### A table of surface energy, band gap and mean nearest-neighbour distance for films that contain magnesium

We worked through 7 films that contain magnesium in VASP, computing the surface energy, band gap and mean nearest-neighbour distance of each with PBE, and the results went into the table below.

```
crystal           crystal structure    film  surface energy (J/m²)  band gap (eV)  mean nearest-neighbour distance (Å)
MgSnS2(110)                  P4/mmm   8.4 Å                    0.2           0.00                                2.648
MgW(100)                       Cmmm   6.7 Å                    1.8           0.00                                2.683
MgPd(110)                 CsCl type  11.3 Å                    1.1           0.00                                2.719
MgZn2HgO4(11-20)               P3m1   8.4 Å                    0.6           0.77                                1.977
MgZnO2(100)                    C2/m  19.3 Å                    0.7           2.15                                2.127
MgTiO3(001)                    C2/m  17.8 Å                    0.7           2.18                                1.914
Mg5ZnO6(10-10)                 P31m   9.9 Å                    1.3           2.73                                1.950
```

When we split the table, the 4 crystals that contain oxygen averaged a band gap of 1.96 eV and the rest one of 0.00 eV. As a tendency rather than a strict rule, the crystals with the larger band gaps had the smaller mean nearest-neighbour distances. Take MgZnO2(100) and MgZn2HgO4(11-20). MgZnO2(100) had a larger band gap (2.15 eV vs. 0.77 eV) but a larger mean nearest-neighbour distance (2.127 Å vs. 1.977 Å), which went against the trend.